## Crystals of space group Cm, with calculated minimum direct gap and volume per atom

Calculated data: minimum direct gap and volume per atom of 8 crystals of space group Cm. Method: GFN1-xTB. Program: tblite 0.8.0.

| crystal | minimum direct gap (eV) | volume per atom (Å³) |
|---|---|---|
| AlB5N6 | 3.5 | 6.77 |
| B4AsN3 | 2.2 | 7.75 |
| B7SbN8 | 1.7 | 10.97 |
| AlB4P5 | 1.5 | 13.67 |
| GaB4P5 | 1.2 | 13.85 |
| InB4P5 | 0.5 | 14.30 |
| W3MoSe3S5 | 1.5 | 17.82 |
| Si9Sn | 0.6 | 22.73 |

There is a tendency here. Crystals with a larger minimum direct gap usually have a smaller volume per atom. An example that breaks the trend is W3MoSe3S5, whose minimum direct gap of 1.5 eV is larger than the 1.2 eV of GaB4P5, but whose volume per atom of 17.82 Å³ is larger than the 13.85 Å³ of GaB4P5.

The mean minimum direct gap is 2.5 eV over the 3 crystals that contain nitrogen. Over the others it is 1.1 eV. For minimum direct gap, the top value is 3.5 eV, for AlB5N6. The bottom value is 0.5 eV, for InB4P5.